Table of transverse speed of sound and formation energy for crystals of space group P2/m

I used SevenNet 0.13.0 with SevenNet-0 to calculate the transverse speed of sound and formation energy of 11 crystals of space group P2/m. The table collects the results.

| crystal | transverse speed of sound (km/s) | formation energy (eV/atom) |
|---|---|---|
| Co3Cu5 | 2.3 | 0.1490 |
| Au2PdPt | 1.2 | 0.0012 |
| TiTa7 | 0.8 | −0.0011 |
| FeCo3Ni4 | 2.6 | −0.0131 |
| NbW2Mo | 1.7 | −0.1567 |
| Mn3Al6NiCu2 | 2.8 | −0.3225 |
| TaNb3Se8 | 2.4 | −0.6276 |
| TaNb3S8 | 2.2 | −0.8350 |
| HfTiTa2N4 | 2.6 | −1.4030 |
| TaNb3O8 | 3.2 | −2.5074 |
| ZrHf3O8 | 3.3 | −3.5097 |

In this table the highest formation energy belongs to Co3Cu5, with 0.1490 eV/atom, and the lowest formation energy to ZrHf3O8, with −3.5097 eV/atom. The transverse speed of sound and the formation energy tend to move in opposite directions, with some exceptions. I note FeCo3Ni4 and TaNb3S8 as one departure from the rule. The transverse speed of sound of FeCo3Ni4 (2.6 km/s) is higher than that of TaNb3S8 (2.2 km/s), and still its formation energy, −0.0131 eV/atom, is higher than −0.8350 eV/atom. The formation energy grows steadily as the changing element moves down its group (TaNb3O8 −2.5074 eV/atom, TaNb3S8 −0.8350 eV/atom, TaNb3Se8 −0.6276 eV/atom).